For this report I calculated the effective hole mass, minimum direct gap and effective electron mass of 9 crystals that contain oxygen with MS2, using VASP 6.6.1, and the results are collected in the table. The crystal structures used here had already been relaxed with PBE. The column with the mean atomic mass only depends on the formula, so it is not a calculated result.

| crystal | hole mass (mₑ) | mean atomic mass (u) | minimum direct gap (eV) | electron mass (mₑ) |
|---|---|---|---|---|
| Mg5HgO6 (P2/m) | 1.10 | 34.8 | 1.649 | 0.29 |
| HfGeO4 (Cmmm) | 1.70 | 52.5 | 1.754 | 0.32 |
| PbZrO3 (I4/m) | 1.14 | 69.3 | 2.446 | 0.41 |
| SnPbO3 (I4/m) | 3.16 | 74.8 | 1.852 | 0.49 |
| LaAlO3 (I4/mcm) | 1.40 | 42.8 | 3.854 | 0.54 |
| TaNbO5 (Pmn2_1) | 2.27 | 50.6 | 3.064 | 0.60 |
| Li2TaNbO6 (R-3) | 1.82 | 38.4 | 3.056 | 0.61 |
| Sc2AlBiO6 (R3) | 2.47 | 42.2 | 2.661 | 0.87 |
| PbTiO3 (I4/m) | 1.18 | 60.6 | 2.592 | 1.27 |

When I compared the effective electron mass with the minimum direct gap, a larger effective electron mass was most of the time linked to a larger minimum direct gap. An example that breaks the pattern is PbTiO3 compared with LaAlO3. Its effective electron mass (1.27 mₑ) is larger than that of LaAlO3 (0.54 mₑ), and still its minimum direct gap (2.592 eV) is smaller than the 3.854 eV of LaAlO3. I found the largest effective electron mass for PbTiO3, at 1.27 mₑ, while the smallest belongs to Mg5HgO6, at 0.29 mₑ.